# Density and lattice parameter a across crystals with the cubic perovskite structure

The table lists density and lattice parameter a for 13 crystals with the cubic perovskite structure, calculated with PET-OMAD-S in UPET 0.3.1. Mean atomic mass follows directly from composition and needs no calculation.

| crystal | density (g/cm³) | mean atomic mass (u) | a (Å) |
|---|---|---|---|
| CaTiO3 | 4.0 | 27.19 | 3.840 |
| RbCaF3 | 3.5 | 36.51 | 4.436 |
| TlHgBr3 | 6.6 | 128.94 | 5.457 |
| KCaF3 | 2.6 | 27.23 | 4.406 |
| RbCdF3 | 4.9 | 50.97 | 4.417 |
| CaZrO3 | 4.3 | 35.86 | 4.095 |
| CaHfO3 | 6.6 | 53.31 | 4.064 |
| CsCdBr3 | 4.9 | 97.01 | 5.483 |
| RbTaO3 | 8.0 | 62.88 | 4.023 |
| VPbS3 | 6.1 | 70.86 | 4.588 |
| BaScO3 | 5.4 | 46.06 | 4.144 |
| KSnI3 | 3.9 | 107.70 | 6.097 |
| KGeI3 | 4.2 | 98.49 | 5.795 |

Of all entries, KSnI3 shows the largest lattice parameter a (6.097 Å) and CaTiO3 the smallest (3.840 Å). The table shows a tendency for mean atomic mass to follow lattice parameter a. Crystals with a larger lattice parameter a mostly have a higher mean atomic mass. Compare RbCaF3 and RbTaO3: lattice parameter a is 4.436 Å and 4.023 Å, mean atomic mass is 36.51 u and 62.88 u. So RbCaF3 has the larger lattice parameter a but the lower mean atomic mass. Down the group, lattice parameter a does not change in one direction: CaTiO3 3.840 Å, CaZrO3 4.095 Å, CaHfO3 4.064 Å.